**Crystals of two elements: calculated minimum direct gap, density and mean nearest-neighbour distance**

The following table contains calculated values of the minimum direct gap, density and mean nearest-neighbour distance for 14 crystals of two elements. The calculations were performed in SIESTA with PBE. The mean atomic mass is included for reference. It is determined by the formula, not by the calculations.

| crystal | structure | minimum direct gap (eV) | mean atomic mass (u) | density (g/cm³) | mean nearest-neighbour distance (Å) |
|---|---|---|---|---|---|
| CaO | rock salt | 4.0 | 28 | 3.3 | 2.4177 |
| CdP2 | I4_122 | 1.5 | 58 | 4.2 | 2.3772 |
| YN | rock salt | 0.6 | 51 | 5.8 | 2.4551 |
| La2S3 | P-3m1 | 2.1 | 75 | 4.6 | 2.8954 |
| Ga2O3 | Cmcm | 1.0 | 37 | 6.4 | 1.9940 |
| PbF2 | Pnma | 4.5 | 82 | 8.3 | 2.4874 |
| CdAs2 | I4_122 | 0.9 | 87 | 5.5 | 2.5907 |
| Mg3P2 | P-3m1 | 1.7 | 27 | 2.2 | 2.6113 |
| BN | zinc blende | 8.9 | 12 | 3.4 | 1.5733 |
| GeO2 | P6_322 | 2.8 | 35 | 3.2 | 1.7701 |
| TiO2 | P6_222 | 3.4 | 27 | 2.2 | 1.8202 |
| Sb2O3 | P-3m1 | 0.8 | 58 | 6.5 | 2.3341 |
| ZnS | NiAs type | 1.8 | 49 | 4.8 | 2.5564 |
| SiGe | Ama2 | 0.4 | 50 | 3.7 | 2.4146 |

As a rule, though not without exceptions, the crystals with the higher mean atomic mass are also those with the higher density. This does not hold for CdP2 and Ga2O3. The mean atomic mass is 58 u for CdP2 and 37 u for Ga2O3, whereas the density is 4.2 g/cm³ for CdP2 and 6.4 g/cm³ for Ga2O3, so that the density of CdP2 is lower. The atoms of CdP2 take up more room than those of Ga2O3, at 23.1 Å³ per atom compared with 9.7 Å³. This is why CdP2 is the less dense of the two even though its atoms are heavier. The results for La2S3 and YN do not follow the tendency either. La2S3 shows the higher mean atomic mass of the two (75 u compared with 51 u), whereas its density, at 4.6 g/cm³, is lower than the value of 5.8 g/cm³ obtained for YN. La2S3 is less dense than YN although its atoms are heavier. The reason is that they take up more room, with a volume per atom of 26.9 Å³ against 14.8 Å³.